This entry covers 7 crystals of space group Cmm2 that contain carbon. Their formation energy, lattice parameter a and density were calculated with r2SCAN, using GPAW 26.7.0.

| crystal | formation energy (eV/atom) | a (Å) | density (g/cm³) |
|---|---|---|---|
| Si5Sn2C | 0.35 | 7.6270 | 3.96 |
| Si3Ge2PbC2 | 0.46 | 6.3597 | 5.66 |
| Zr3Ge2PbC2 | 0.03 | 6.8836 | 6.11 |
| Zr3TaGe2C2 | -0.19 | 7.1178 | 6.42 |
| Mo3Ge2PbC2 | 0.65 | 5.9695 | 7.46 |
| Hf3Ge2PbC2 | 0.10 | 6.8084 | 8.68 |
| Ta3Ge2PbC2 | 0.42 | 6.3953 | 9.60 |

A higher formation energy usually goes with a smaller lattice parameter a here. This is a tendency, not a strict rule. Compare Si5Sn2C with Zr3Ge2PbC2. The formation energy of Si5Sn2C is higher, at 0.35 eV/atom versus 0.03 eV/atom. Its lattice parameter a, at 7.6270 Å versus 6.8836 Å, is larger all the same. Si5Sn2C has the largest lattice parameter a in the table, at 7.6270 Å. Mo3Ge2PbC2 has the smallest, at 5.9695 Å.

Some of these crystals exist only on paper. The calculations do not tell which of them can be made.